Listed below are 12 phosphorus vacancies in crystals that contain phosphorus together with their outward shift of the neighbours and maximum gap near the Fermi level. These values were obtained from r2SCAN calculations in VASP 6.6.1.

| crystal | crystal structure | defect | mean outward shift of neighbours (Å) | max. gap near the Fermi level (eV) |
|---|---|---|---|---|
| RuP2 | Pnnm | P vacancy, cell of 23 atoms | 0.177 | 0.24 |
| OsP2 | Pnnm | P vacancy, cell of 23 atoms | 0.172 | 0.57 |
| Na3P | P6_3/mmc | P vacancy, cell of 23 atoms | 0.094 | 0.95 |
| CuP2 | P2_1/c | P vacancy (4-fold site), cell of 23 atoms | 0.034 | 0.58 |
| GaAlP2 | P3m1 | P vacancy (next to 1 Al and 3 Ga), cell of 35 atoms | -0.158 | 1.01 |
| Al6P5N | P31m | P vacancy (site 1 of 2), cell of 35 atoms | -0.167 | 1.50 |
| Al5GaP6 | P31m | P vacancy (site 1 of 3), cell of 35 atoms | -0.167 | 1.19 |
| In5As2P3 | Cm | P vacancy (site 1 of 3), cell of 29 atoms | -0.177 | 0.61 |
| CdP2 | Pna2_1 | P vacancy (site 1 of 2), cell of 23 atoms | -0.192 | 0.55 |
| AlIn2SbP2 | Imm2 | P vacancy (next to 2 Al and 2 In), cell of 29 atoms | -0.271 | 0.31 |
| AlIn4P5 | R3m | P vacancy (site 3 of 5), cell of 29 atoms | -0.273 | 0.39 |
| Sr3P2O8 | R-3m | P vacancy, cell of 51 atoms | -0.329 | 1.61 |

At 1.61 eV, the maximum gap near the Fermi level of the P vacancy in Sr3P2O8 is the largest in this set. That of the P vacancy in RuP2, at 0.24 eV, is the smallest. No clear relation between maximum gap near the Fermi level and outward shift of the neighbours is apparent in this table.